Results for crystals of three elements: density and volume per atom

The table lists density and volume per atom for 17 crystals of three elements, calculated with PBE in GPAW 26.7.0. Unlike the other values, the mean atomic mass follows directly from the formula.

| crystal | structure | mean atomic mass (u) | density (g/cm³) | volume per atom (Å³) |
|---|---|---|---|---|
| TaVW2 | P4/mmm | 149.89 | 15.60 | 15.954 |
| Ge2Bi2Te5 | Cm | 133.47 | 6.61 | 33.541 |
| SnPb2Se3 | P-3m1 | 128.34 | 7.31 | 29.172 |
| ZnCd2Te3 | I-4m2 | 112.17 | 5.54 | 33.600 |
| LaPd2As2 | I4/mmm | 100.32 | 8.35 | 19.956 |
| Cs4SnS4 | P-43m | 86.51 | 3.58 | 40.140 |
| LaFeSe3 | cubic perovskite | 86.33 | 6.30 | 22.750 |
| CdHgO2 | P4/mmm | 86.25 | 10.04 | 14.264 |
| NbMoAs4 | Cm | 81.42 | 7.60 | 17.784 |
| CsPbF3 | I4/mcm | 79.42 | 5.70 | 23.146 |
| Mg5Te3Se2 | C2/m | 66.23 | 4.52 | 24.318 |
| CsLiCl2 | P4/nmm | 52.69 | 2.98 | 29.332 |
| Ti2BrN | Pmm2 | 47.41 | 5.49 | 14.334 |
| CaMoO3 | cubic perovskite | 36.80 | 4.95 | 12.338 |
| B2AsN | P-4m2 | 27.64 | 4.75 | 9.660 |
| CsBC7 | Amm2 | 25.31 | 2.82 | 14.896 |
| Al2CS | R-3m | 24.51 | 3.32 | 12.259 |

Sorting by mean atomic mass roughly sorts by density too: the higher the mean atomic mass, the higher the density, on the whole. Exceptions exist, among them ZnCd2Te3 and NbMoAs4. The mean atomic mass of ZnCd2Te3 is higher (112.17 u versus 81.42 u), while its density is lower (5.54 g/cm³ versus 7.60 g/cm³).

A larger volume per atom makes ZnCd2Te3 the less dense of the two. It amounts to 33.600 Å³, compared with 17.784 Å³ for NbMoAs4. This more than offsets the heavier atoms, since density is mean atomic mass over volume per atom. Ge2Bi2Te5 and CdHgO2 likewise go against the tendency. The mean atomic mass of Ge2Bi2Te5 is higher (133.47 u against 86.25 u), while its density is lower (6.61 g/cm³ against 10.04 g/cm³ for CdHgO2). Density is mean atomic mass over volume per atom. The atoms of Ge2Bi2Te5 are heavier than those of CdHgO2, but they also take up more room, 33.541 Å³ against 14.264 Å³. That is why Ge2Bi2Te5 ends up less dense. The density is highest for TaVW2, at 15.60 g/cm³, and lowest for CsBC7, at 2.82 g/cm³. Crystals that contain caesium (4 in the table) average 3.77 g/cm³ in density, against 6.95 g/cm³ for the others.